# The net spin moment per atom, mean nearest-neighbour distance and degree of spin polarisation near the Fermi level of crystals of two elements from calculation

Listed in the table are the net spin moment per atom, mean nearest-neighbour distance and degree of spin polarisation near the Fermi level of 18 crystals of two elements, computed with PBEsol using the VASP code.

```
crystal    structure  net moment per atom (μB)  mean nearest-neighbour distance (Å)  degree of spin polarisation (%)
Co3N2         I4/mmm                      0.14                                1.836                             57.2
Fe5Co3          C2/m                      2.23                                2.414                             42.7
Fe5Co           Cmmm                      2.25                                2.419                             22.4
Co3Rh2          Fmmm                      1.19                                2.429                             49.4
FeCo          P4/mmm                      1.96                                2.430                             42.0
Fe3Ni2        P4/mmm                      1.69                                2.443                             13.7
Co5Ru           C2/m                      1.29                                2.447                             27.1
Fe2Ni3          C2/m                      1.40                                2.448                             63.8
Co7W          P4/mmm                      1.00                                2.450                             56.0
Co3Cu         I4/mmm                      1.23                                2.468                             75.6
FeCu         WC type                      1.17                                2.473                             32.7
Co5Pd            R32                      1.45                                2.477                             67.2
TaFe3     Cu3Au type                      0.71                                2.564                             39.6
FePt        I4_1/amd                      1.62                                2.646                             53.5
NiAg        I4_1/amd                      0.11                                2.660                             51.3
TiSn          P6_3mc                      0.40                                2.699                              0.1
MnTe     zinc blende                      2.44                                2.704                             57.7
Al3Mo     Cu3Au type                      0.19                                2.764                             37.9
```

If you compare the mean nearest-neighbour distance with the degree of spin polarisation near the Fermi level crystal by crystal, no clear trend appears.